Computed ionisation energy, electron affinity and minimum direct gap of films with (11-20) faces

Listed are 11 films with (11-20) faces with their ionisation energy, electron affinity and minimum direct gap, all calculated with HSE06 as implemented in VASP. Structures used here come from an earlier relaxation with PBE.

| crystal | crystal structure | film | ionisation energy (eV) | electron affinity (eV) | minimum direct gap (eV) |
|---|---|---|---|---|---|
| In6BiSb3P2(11-20) | – | 7 Å, P at the surface | 5.084 | 4.25 | 0.873 |
| Zn2SeS(11-20) | P3m1 | 7.9 Å | 6.681 | 3.27 | 3.413 |
| Y2ScAlN4(11-20) | R3m | 8.2 Å | 3.567 | 2.00 | 1.595 |
| MgCd2Te3(11-20) | P3m1 | 9.3 Å | 6.005 | 3.54 | 2.460 |
| Ga2In2AsP3(11-20) | R3m | 6.1 Å | 5.612 | 4.46 | 1.342 |
| AlGaInAs3(11-20) | P3m1 | 8.3 Å | 5.519 | 3.71 | 1.878 |
| Cu3AuSO(11-20) | R3m | 13.1 Å | 5.951 | 3.78 | 2.181 |
| ZnS(11-20) | R3m | 7.7 Å | 6.907 | 3.14 | 3.764 |
| Mg4TeSe3(11-20) | R3m | 8.7 Å | 6.391 | 3.24 | 3.153 |
| ScAlN2(11-20) | P3m1 | 10.0 Å | 4.919 | 1.76 | 3.200 |
| Al2AsP(11-20) | P3m1 | 5.9 Å | 6.030 | 4.25 | 2.126 |

In general, the minimum direct gap is larger where the ionisation energy is higher. The tendency does not hold for Al2AsP(11-20) and ScAlN2(11-20). With a higher ionisation energy (6.030 eV against 4.919 eV), Al2AsP(11-20) still has a smaller minimum direct gap (2.126 eV against 3.200 eV). The minimum direct gap of ZnS(11-20), 3.764 eV, is the largest minimum direct gap listed, while that of In6BiSb3P2(11-20), 0.873 eV, is the smallest minimum direct gap.